A data brief on crystals of two elements: bulk modulus and elastic constant C13

We calculated the bulk modulus and elastic constant C13 of 8 crystals of two elements with PET-OMat-S+D3(BJ), using UPET. The results are summarized in the table.

```
crystal	structure	bulk modulus (GPa)	C13 (GPa)
In2Te5	I4/m	24	11.76
InTe	R3m	24	12.89
La2Se3	R-3m	32	21.71
Bi3Sb5	R3m	38	26.35
InAs	wurtzite	53	27.69
InP	wurtzite	64	32.87
Sc4C3	R-3m	121	86.44
Ge3N4	P6_3/m	179	84.93
```

Of the crystals listed, 4 contain indium. Their mean bulk modulus is 41 GPa, compared with 92 GPa for the others. Crystals with a higher bulk modulus tend to have a higher elastic constant C13 as well. Compare Ge3N4 with Sc4C3: the bulk modulus is 179 GPa for Ge3N4 and 121 GPa for Sc4C3, so Ge3N4 has the higher bulk modulus. Its elastic constant C13, however, is lower, 84.93 GPa against 86.44 GPa.